Using SIESTA at the LDA level, we computed the elastic constant C13, Young's modulus and formation energy of 10 crystals that contain strontium. The table collects these results.

```
crystal    structure  C13 (GPa)  Young's modulus (GPa)  formation energy (eV/atom)
BaSrH4        P4/mmm         24                  55.54                      −0.713
SrMg2Bi2       P-3m1         23                  64.26                      −0.671
SrPbSe2         R-3m         43                  75.35                      −1.407
BaSrW2O8         I-4         54                  80.76                      −3.055
SrSi2           R-3m         32                 100.85                      −0.464
SrAlS2F       P4/mmm         44                 151.43                      −2.376
SrHfCu10      P6/mmm        107                 151.44                       0.016
SrAgO2        P4/mmm         34                 160.40                      −1.874
BaSrNb2O6     P4/mmm        101                 267.31                      −3.464
Sr2TiIrO6     P4/mmm        130                 268.90                      −2.939
```

Compare the elastic constant C13 with the Young's modulus: where one is higher, the other is usually higher too. The tendency does not hold for BaSrW2O8 and SrAgO2. The elastic constant C13 of BaSrW2O8 is higher, 54 GPa against 34 GPa, but its Young's modulus, 80.76 GPa, is lower than that of SrAgO2, 160.40 GPa. If we take only the 4 crystals that contain oxygen, we find a mean elastic constant C13 of 80 GPa, compared with 46 GPa for all others. Calculations of this kind do not tell us whether all of these crystals can be made, and some of them exist only on paper.